### Calculated elastic constant C44, density, Poisson's ratio and volume per atom of crystals that contain silicon

For 12 crystals that contain silicon, the table gives elastic constant C44, density, Poisson's ratio and volume per atom. The values come from PET-OMAD-S calculations run in UPET.

\begin{tabular}{lrrrrr}
\hline
crystal & structure & C44 (GPa) & density (g/cm³) & Poisson's ratio & volume per atom (Å³) \\
\hline
Mg2SiGeSe6 & R3 & 23.4 & 4.781 & 0.30 & 21.6 \\
TaSi3Ge3C & P3m1 & 35.7 & 5.549 & 0.31 & 18.5 \\
TaNbSi2C4 & P3m1 & 38.5 & 6.421 & 0.34 & 12.2 \\
SiGe & wurtzite & 40.5 & 3.946 & 0.25 & 21.2 \\
BaMg2Si2 & I4/mmm & 46.7 & 3.459 & 0.17 & 23.2 \\
Si2Ge3C & P3m1 & 47.6 & 4.413 & 0.26 & 17.9 \\
SiO2 & P4\_12\_12 & 67.7 & 2.239 & -0.27 & 14.9 \\
NbV4Si3 & I4/mcm & 78.0 & 5.899 & 0.27 & 13.4 \\
RuWSi & half-Heusler & 78.2 & 10.866 & 0.38 & 15.9 \\
Zr5SiN8 & F-43m & 113.0 & 5.649 & 0.30 & 12.5 \\
Zn4Si3GeN8 & P-4 & 152.6 & 5.245 & 0.27 & 10.5 \\
SiC & rock salt & 352.4 & 4.049 & 0.10 & 8.2 \\
\hline
\end{tabular}

As a rule, the entries with a larger volume per atom are those with a lower elastic constant C44. Compare RuWSi with TaNbSi2C4. RuWSi has the larger volume per atom, 15.9 Å³ against 12.2 Å³, and still its elastic constant C44 of 78.2 GPa is higher than the 38.5 GPa of TaNbSi2C4. Another case runs against the tendency. The volume per atom of BaMg2Si2 (23.2 Å³) is larger than that of TaSi3Ge3C (18.5 Å³), whereas the elastic constant C44 of BaMg2Si2 (46.7 GPa) is higher than the elastic constant C44 of TaSi3Ge3C (35.7 GPa).